Crystals of space group P2_1/m: computed densities of states near the Fermi level

We calculated densities of states near the Fermi level for 6 crystals of space group P2_1/m with rSCAN in VASP, and the results are collected in the table below. Before these calculations, the structures were relaxed with a different method, r2SCAN. The mean atomic mass in the table is not a calculated result. It follows directly from the formula.

```
crystal  DOS within 0.2 eV of the Fermi level (states/eV per atom)  mean atomic mass (u)
WMo3                                                          0.80                 117.9
RuMo3                                                         0.85                  97.2
NbMo3                                                         0.66                  95.2
Pd2SiGe                                                       0.28                  78.4
NiPdGe2                                                       0.33                  77.6
NbMoS3                                                        0.33                  57.0
```

In most cases a higher mean atomic mass goes along with a higher density of states near the Fermi level. Pd2SiGe and NbMoS3 are a case where it does not hold. Pd2SiGe has 78.4 u for mean atomic mass and NbMoS3 has 57.0 u, yet the density of states near the Fermi level of Pd2SiGe is lower, at 0.28 states/eV per atom against 0.33 states/eV per atom.